# Table of density, mean nearest-neighbour distance and formation energy for crystals that contain silicon

This table holds the density, mean nearest-neighbour distance and formation energy that I calculated for 11 crystals that contain silicon. The calculations were done with PBE in the unnamed plane-wave code. The column with the mean atomic mass comes from the formulas, not from the calculations.

```
crystal,structure,density (g/cm³),mean nearest-neighbour distance (Å),mean atomic mass (u),formation energy (eV/atom)
Si2Ge2PbC,P3m1,6.076,2.29,70.1,0.335
Si3Ge3Sn2,Cm,4.189,2.48,67.4,0.158
Ni3PtSi4,Pmc2_1,7.695,2.32,60.4,-0.539
Ni6MoSi6,P6/mmm,6.607,2.38,47.4,-0.466
TiSi2GeSn2C2,P3m1,4.808,2.22,54.8,0.561
ZrSi3Ge2C2,P3m1,4.669,2.13,43.1,0.126
PdPtSiGe,P2_1/m,10.427,2.47,100.6,-0.557
NiSi,Pnma,5.893,2.29,43.4,-0.505
Na2CdSi,F-43m,3.663,3.02,46.6,0.035
Si7Sn,R3,3.287,2.39,39.4,0.202
Si14GePb,P-42m,3.228,2.40,42.1,0.093
```

The highest density in the table belongs to PdPtSiGe (10.427 g/cm³), the lowest to Si14GePb (3.228 g/cm³). On the whole, a higher density goes with a higher mean atomic mass in this table.

This does not hold for Ni6MoSi6 and Si3Ge3Sn2. Although Ni6MoSi6 has the higher density (6.607 g/cm³ against 4.189 g/cm³), its mean atomic mass of 47.4 u is lower than that of Si3Ge3Sn2, 67.4 u. Why is Si3Ge3Sn2 less dense than Ni6MoSi6 when its atoms are heavier? They take up more room, 26.7 Å³ per atom compared with 11.9 Å³, and density is mean atomic mass over volume per atom.